## Crystals that contain niobium compared by elastic constant C11, density of states near the Fermi level and elastic constant C33

The following table collects calculated elastic constant C11, density of states near the Fermi level and elastic constant C33 for 10 crystals that contain niobium. We obtain them with PBEsol in the unnamed plane-wave code.

```
crystal	C11 (GPa)	DOS within 0.2 eV of the Fermi level (states/eV per atom)	C33 (GPa)
NbIr (P4/mmm)	474	0.8	471.6
NbTe2 (CdI2 type)	119	0.7	35.9
ZrNbSi (P3m1)	177	0.6	220.7
NbVC2 (P4/mmm)	596	0.5	698.0
Nb3Al5 (P4/mmm)	183	0.5	198.6
NbVBC (P3m1)	440	0.5	473.3
ZrNbSn2O6 (R3m)	209	0.4	151.0
NbMoSi (P-62m)	391	0.4	341.9
ZrNb3N4 (P-6m2)	591	0.2	650.6
NbAl5Ir2 (I4/mmm)	306	0.1	252.4
```

Of all entries, NbIr has the highest density of states near the Fermi level, at 0.8 states/eV per atom, and NbAl5Ir2 the lowest density of states near the Fermi level, at 0.1 states/eV per atom. We find no clear pattern between the elastic constant C11 and the density of states near the Fermi level in these crystals. Compare NbVC2 and ZrNb3N4: the elastic constant C11 is 596 GPa and 591 GPa, nearly equal, while the density of states near the Fermi level is 0.5 states/eV per atom and 0.2 states/eV per atom.